Calculations with LDA in CP2K 2026.2 give the formation energy and minimum direct gap shown here. The set holds 6 crystals of three elements. The mean atomic mass is not a calculated result. It follows from the formula.

| crystal | structure | formation energy (eV/atom) | mean atomic mass (u) | minimum direct gap (eV) |
|---|---|---|---|---|
| Al3Ga4Sb7 | R3m | −0.17 | 86.58 | 0.466 |
| Al4As3P | P3m1 | −0.52 | 45.46 | 1.804 |
| CuBiO2 | Pma2 | −0.72 | 76.13 | 0.886 |
| Al4Se3S3 | P2/m | −1.00 | 44.10 | 0.668 |
| CsICl2 | R-3m | −1.44 | 82.68 | 2.258 |
| LaScO3 | Pnma | −3.87 | 46.37 | 4.092 |

Formation energy spans from −3.87 eV/atom for LaScO3 to −0.17 eV/atom for Al3Ga4Sb7. So Al3Ga4Sb7 has the highest formation energy and LaScO3 the lowest formation energy. Crystals with a higher formation energy mostly have a smaller minimum direct gap. The trend is not strict. One exception is Al4As3P compared with Al4Se3S3. The formation energy of Al4As3P is higher (−0.52 eV/atom against −1.00 eV/atom). Its minimum direct gap, 1.804 eV, is still larger than the 0.668 eV of Al4Se3S3. A mean formation energy of −0.56 eV/atom holds for the 3 crystals that contain aluminium. The remaining crystals average −2.01 eV/atom.